## Results for crystals that contain titanium: net spin moments per atom

The table below lists the net spin moments per atom of 17 crystals that contain titanium, which we calculate with r2SCAN in VASP. The calculations start from crystal structures relaxed with PBE+U. We take the mean atomic mass directly from the formula rather than from the calculations.

\begin{tabular}{lrr}
\hline
crystal & mean atomic mass (u) & net moment per atom (μB) \\
\hline
Ti2FeNiO6 (R3) & 30.6 & 0.000 \\
Ti2Co2O7 (Fdd2) & 29.6 & 0.000 \\
Ti3VO6 (Cmmm) & 29.1 & 0.000 \\
Sr2Ti4Fe2O13 (C2/m) & 32.7 & 0.000 \\
Y2TiCoO6 (P2\_1/c) & 38.1 & 0.000 \\
Li2Ti3VO8 (P6\_3mc) & 24.0 & 0.000 \\
Li4TiCr3O8 (C2/m) & 22.5 & 0.125 \\
Ti2Fe3NiO8 (C2/c) & 32.1 & 0.143 \\
TiMn3Fe2O8 (C2/m) & 32.3 & 0.214 \\
La3TiFe5O14 (P321) & 42.1 & 0.217 \\
RbTi3CrO8 (Cm) & 31.5 & 0.230 \\
K2Ti2MnO7 (P2\_12\_12) & 28.4 & 0.250 \\
KTi2FeF11 (C2/m) & 26.6 & 0.267 \\
Cs2Ti2CoO6 (C222\_1) & 47.0 & 0.273 \\
KTi2VF10 (Fdd2) & 26.8 & 0.285 \\
Ti3MnIn2O9 (C2/m) & 38.1 & 0.333 \\
TiMn5O8 (C2/m) & 32.2 & 0.409 \\
\hline
\end{tabular}

Across the table, the net spin moment per atom gives no clear indication of the mean atomic mass. The mean net spin moment per atom is 0.301 μB among the 4 crystals that contain manganese and 0.118 μB among the others. TiMn3Fe2O8 and La3TiFe5O14 have nearly the same net spin moment per atom, 0.214 μB and 0.217 μB, but their mean atomic mass differs clearly: 32.3 u against 42.1 u. The calculations do not establish that all of these crystals can be made. Several of them exist only in theory.